# Computed change in volume per atom and distance to the site's neighbours for tin-doped crystals

This table lists the change in volume per atom and distance to the site's neighbours of 12 tin-doped crystals, calculated with PET-OMat-S+D3(BJ) in UPET.

```
crystal     crystal structure                      defect  change in volume (%)  mean distance to neighbours (Å)
CaAl2O4                P2_1/m  Sn-doped, cell of 28 atoms                 5.345                             2.16
Cs2InTlH6               Fm-3m  Sn-doped, cell of 40 atoms                 2.719                             2.33
Al2GaInP4                  Pm  Sn-doped, cell of 32 atoms                -0.224                             2.49
AlPS4                   P-42c  Sn-doped, cell of 24 atoms                 1.175                             2.54
Al5As2P3                  R3m  Sn-doped, cell of 40 atoms                 1.237                             2.60
Ga3InSe4               P2_1/m  Sn-doped, cell of 32 atoms                 0.141                             2.64
Ga4TeSe3                 P3m1  Sn-doped, cell of 32 atoms                 1.184                             2.65
MgIn2S4              I4_1/amd  Sn-doped, cell of 28 atoms                 0.416                             2.65
Ga3InTeSe3               P3m1  Sn-doped, cell of 32 atoms                -0.130                             2.75
BiBr3                    C2/m  Sn-doped, cell of 32 atoms                -0.955                             2.82
AgBiSCl2                 Cmcm  Sn-doped, cell of 30 atoms                -0.474                             2.99
BiSb3Te5Se                R3m  Sn-doped, cell of 40 atoms                -0.659                             3.10
```

Sn-doped BiSb3Te5Se comes out on top for distance to the site's neighbours with 3.10 Å, while Sn-doped CaAl2O4 sits at the bottom with 2.16 Å. On the whole, a larger change in volume per atom goes along with a smaller distance to the site's neighbours in this table. Sn-doped Ga4TeSe3 and Sn-doped Al2GaInP4 go against the trend. With 1.184 % against -0.224 %, Sn-doped Ga4TeSe3 has the larger change in volume per atom, yet its distance to the site's neighbours of 2.65 Å is larger than the 2.49 Å of Sn-doped Al2GaInP4. The 3 crystals that contain bismuth have a mean distance to the site's neighbours of 2.97 Å, the others one of 2.53 Å.